We calculated the volume per atom, density of states near the Fermi level and density for 9 crystals that contain tin, using PBE in VASP, and collected the results in the table that follows. We didn't calculate the mean atomic mass. You can read it off the chemical formula.

| crystal | structure | mean atomic mass (u) | volume per atom (Å³) | DOS within 0.2 eV of the Fermi level (states/eV per atom) | density (g/cm³) |
|---|---|---|---|---|---|
| Fe3Sn | Cu3Au type | 71.6 | 13.846 | 0.791 | 8.6 |
| Zn3Ni3Sn2 | Pmm2 | 76.2 | 15.138 | 0.447 | 8.4 |
| Zr2SnC | P6_3/mmc | 78.3 | 18.177 | 0.412 | 7.2 |
| Sn3O | R-3c | 93.0 | 22.809 | 0.583 | 6.8 |
| InCuSn | I4/mmm | 99.0 | 22.139 | 0.359 | 7.4 |
| In2CuAg3Sn2 | Pm | 106.8 | 21.533 | 0.392 | 8.2 |
| LuInSn | Imma | 136.2 | 26.153 | 0.516 | 8.6 |
| AuSn2 | I4/mmm | 144.8 | 24.291 | 0.363 | 9.9 |
| InAu2Sn | F-43m | 156.9 | 22.254 | 0.480 | 11.7 |

The mean atomic mass and the volume per atom go the same way on the whole, in that the higher the one, the larger the other, as a rule rather than without fail. Compare In2CuAg3Sn2 with Sn3O. The mean atomic mass is higher for In2CuAg3Sn2 (106.8 u against 93.0 u), but the volume per atom of In2CuAg3Sn2 is smaller (21.533 Å³ against 22.809 Å³).

LuInSn comes out with the largest volume per atom in the table, 26.153 Å³, while Fe3Sn has the smallest, 13.846 Å³. Averaged over the 4 crystals that contain indium, the volume per atom is 23.020 Å³. For the remaining ones it is 18.852 Å³.